Density and volume per atom for a set of crystals that contain silicon

Using GPAW 26.7.0 with WC, density and volume per atom were computed for 9 crystals that contain silicon, and these values make up the table below. Unlike the other columns, the mean atomic mass comes from the chemical formula, not from the calculations.

```
crystal,density (g/cm³),mean atomic mass (u),volume per atom (Å³)
SiN2 (Pa-3),4.23,18.7,7.347
SiF3 (Fm-3m),2.42,21.3,14.583
Si7C (P-4m2),2.50,26.1,17.297
Si2GeN4 (Imma),4.92,26.4,8.908
Ti2CrSi6 (C222),4.43,35.1,13.172
Si3Ge (P2_1/m),3.14,39.2,20.713
ZrBeSi (P6_3/mmc),4.97,42.8,14.300
NiSi (Pmmn),6.30,43.4,11.438
RuSi (P2_13),8.23,64.6,13.033
```

Next, set density against mean atomic mass. On the whole, the crystals with a higher density are those with a higher mean atomic mass. Against the tendency, SiN2 combines a higher density than Si7C (4.23 g/cm³ against 2.50 g/cm³) with a mean atomic mass that is lower (18.7 u against 26.1 u). Although its atoms are heavier, Si7C is the less dense of the two. The reason is that they take up more room: the volume per atom is 17.297 Å³ for Si7C against 7.347 Å³ for SiN2, and density is the mean atomic mass divided by the volume per atom.